# Results for mean nearest-neighbour distance, formation energy and elastic constant C44 of crystals that contain titanium

The table below lists the mean nearest-neighbour distance, formation energy and elastic constant C44 of 9 crystals that contain titanium. All values were calculated with SevenNet-l3i5 using SevenNet.

```
crystal              mean nearest-neighbour distance (Å)  formation energy (eV/atom)  C44 (GPa)
TiWC (P3m1)                                         2.11                     −0.4998         83
TiNiSi2 (P4/mmm)                                    2.58                     −0.5100         65
TiMo2B6 (R-3m)                                      1.97                     −0.5978         66
BaTiSb2 (I4/mmm)                                    3.08                     −0.6857         17
Ti3Co3Si2Ge (P-62m)                                 2.41                     −0.7518         83
TiMnN2 (P6_3/mmc)                                   2.05                     −0.9022         64
Ti2NbMoN4 (P3m1)                                    2.15                     −1.1061         74
Ca2TiRuO6 (P4/mmm)                                  2.10                     −2.3802         62
Sr2TiNbO6 (P4/mmm)                                  2.15                     −2.9569         67
```

The elastic constant C44 and the formation energy do not appear to be related in any clear way for the crystals listed here. The comparison of TiMo2B6 with Sr2TiNbO6 is instructive. With an elastic constant C44 of 66 GPa and 67 GPa, respectively, the two are almost alike in this respect, but their formation energies of −0.5978 eV/atom and −2.9569 eV/atom are clearly distinct.